Below are 21 crystals of space group P4/mmm with their elastic constant C11, density and elastic constant C33. The values come from PET-OMat-S calculations run in UPET.

| crystal | C11 (GPa) | density (g/cm³) | C33 (GPa) |
|---|---|---|---|
| TaNbP2 | 269 | 8.54 | 382.82 |
| TiGaRu2 | 300 | 9.36 | 326.89 |
| V2AlFe3 | 286 | 6.97 | 300.44 |
| Sr3HfMn2O9 | 265 | 6.09 | 294.15 |
| Al3InN4 | 439 | 5.34 | 277.24 |
| TaNbNi6 | 267 | 10.44 | 265.41 |
| Sr2MnOsO6 | 215 | 6.73 | 245.83 |
| Ta3AlRu2 | 344 | 13.00 | 233.70 |
| NbGaNi2 | 236 | 8.74 | 219.92 |
| La3MnAl2O9 | 304 | 6.48 | 217.16 |
| Mn6GeSnC2 | 254 | 7.91 | 215.73 |
| Mn3Fe2Ni5 | 139 | 7.90 | 201.22 |
| CoNiGe4 | 168 | 7.41 | 177.32 |
| Ti2CuPt | 173 | 9.69 | 158.32 |
| Mg6SbPN2 | 146 | 3.45 | 148.02 |
| BePbS2 | 102 | 5.52 | 135.54 |
| Zn4As2S | 107 | 5.29 | 119.67 |
| LiCo4Bi2P | 101 | 7.28 | 103.52 |
| CsBe4P3 | 142 | 3.16 | 78.99 |
| La2ZnRh | 93 | 7.40 | 75.52 |
| Li2IBr | 42 | 3.77 | 37.34 |

Among these crystals, Al3InN4 has the highest elastic constant C11 (439 GPa) and Li2IBr the lowest elastic constant C11 (42 GPa). Where the elastic constant C33 is higher, the elastic constant C11 is mostly higher too.

Not every crystal fits. Sr3HfMn2O9 has the higher elastic constant C33 (294.15 GPa, against 217.16 GPa for La3MnAl2O9) but the lower elastic constant C11 (265 GPa, against 304 GPa). Crystals that contain aluminium, 4 in all, average 343 GPa in elastic constant C11, against 178 GPa for the rest.